We calculated the formation energy and density of states near the Fermi level of 15 crystals that contain cobalt with PBEsol. The calculations used VASP. The table gives the results. The mean atomic mass is not a calculated result. It follows from the formula.

```
crystal,structure,mean atomic mass (u),formation energy (eV/atom),DOS within 0.2 eV of the Fermi level (states/eV per atom)
CoPdSi4,P4/mmm,46.28,-0.4601,0.2
CoSi,C2/m,43.51,-0.6420,0.4
Al4CoCuPt2,Cmmm,77.57,-0.6916,0.4
Al2CoCu2,Imm2,48.00,-0.1524,0.4
Co3Sn2TeSe,R3m,88.68,-0.1459,0.7
In2Co3S2,R-3m,67.22,-0.4064,0.7
CoCu2Ag,P3m1,73.47,0.2331,0.7
FeCoNiPd,Pmmm,69.97,-0.0097,0.7
Al2CoCu3,R-3m,50.59,0.2129,0.8
Mn3GaCo3Ge,P4mm,60.50,-0.0930,0.9
Co8BN,P-42m,49.63,0.3659,1.0
Fe5CoNi2,Cmm2,56.94,0.0306,1.0
Co2Cu,P2/m,60.47,0.1414,1.1
MnCoNi5Os,Pmm2,74.70,0.0507,1.2
Fe2CoNi,Heusler,57.33,0.0551,1.5
```

The formation energy ranges from -0.6916 eV/atom for Al4CoCuPt2 to 0.3659 eV/atom for Co8BN. In most cases, a higher formation energy goes with a higher density of states near the Fermi level. An exception is CoCu2Ag. Its formation energy of 0.2331 eV/atom is higher than the 0.0306 eV/atom of Fe5CoNi2. Its density of states near the Fermi level of 0.7 states/eV per atom is lower than the 1.0 states/eV per atom of Fe5CoNi2.